Computed distance to the site's neighbours and change in volume per atom of point defects in crystals that contain tellurium

The table lists the distance to the site's neighbours and change in volume per atom of 13 point defects in crystals that contain tellurium, calculated with rVV10 in VASP.

```
crystal      crystal structure                      defect  mean distance to neighbours (Å)  change in volume (%)
TeSe                        P2                    16.7% Sb                             2.78                  −1.6
Mo2Te3Se                  P3m1                    16.7% Sb                             2.84                  −1.5
B2TeC                      R3m  Se-doped, cell of 28 atoms                             2.01                  −1.4
HfTe2                CdI2 type  As-doped, cell of 27 atoms                             2.65                  −1.3
TiMoTe4                  P-6m2                       25% V                             2.76                  −1.2
ZrMoTe4                 P2_1/m                      25% Ta                             2.85                  −1.1
GeSb2Te2Se2                R3m   S-doped, cell of 28 atoms                             3.04                  −0.9
As2Te3                    C2/m                    16.7% Bi                             2.98                  −0.8
Ge2Sb2Te5                P-3m1  Hf-doped, cell of 36 atoms                             2.95                  −0.1
GeBi2Te4                   R3m  Br-doped, cell of 28 atoms                             3.11                   0.3
Sb4Te3Se3                 C2/m                    16.7% Cl                             3.16                   1.1
AlGe2SbTe5                P3m1  Sn-doped, cell of 36 atoms                             3.10                   1.2
MoTe2                 P6_3/mmc   K-doped, cell of 24 atoms                             3.19                   6.5
```

The distance to the site's neighbours tended to rise with the change in volume per atom. The comparison of Se-doped B2TeC with TeSe with 16.7% Sb ran counter to this: a change in volume per atom of −1.4 % against −1.6 % came with a distance to the site's neighbours of 2.01 Å against 2.78 Å, so the distance to the site's neighbours of Se-doped B2TeC was smaller. Of the crystals listed, K-doped MoTe2 had the largest distance to the site's neighbours (3.19 Å) and Se-doped B2TeC the smallest (2.01 Å).